### Antimony-doped crystals, change in volume per atom and distance to the site's neighbours

The table lists change in volume per atom and distance to the site's neighbours for 6 antimony-doped crystals, calculated with PBEsol in VASP.

\begin{tabular}{lrrrr}
\hline
crystal & crystal structure & defect & change in volume (\%) & mean distance to neighbours (Å) \\
\hline
PbSnS2 & P4/mmm & Sb-doped, cell of 32 atoms & -0.901 & 2.8028 \\
Pt3Pb & Cu3Au type & Sb-doped, cell of 32 atoms & -0.371 & 2.8416 \\
YAl2Ru3 & P6/mmm & Sb-doped, cell of 36 atoms & 1.299 & 2.5716 \\
RbZn4As3 & P4/mmm & Sb-doped, cell of 32 atoms & 1.541 & 2.7392 \\
AlMoGe & P3\_212 & Sb-doped, cell of 27 atoms & 1.650 & 2.7779 \\
Mg2GeSnO6 & R3 & Sb-doped, cell of 40 atoms & 4.597 & 2.2755 \\
\hline
\end{tabular}

Crystals with a larger change in volume per atom mostly have a smaller distance to the site's neighbours. Compare Sb-doped AlMoGe and Sb-doped YAl2Ru3: change in volume per atom 1.650 % against 1.299 %, distance to the site's neighbours 2.7779 Å against 2.5716 Å. Here the larger change in volume per atom comes with a distance to the site's neighbours that is larger. The distance to the site's neighbours of Sb-doped Pt3Pb, 2.8416 Å, is the largest in the table. That of Sb-doped Mg2GeSnO6, 2.2755 Å, is the smallest.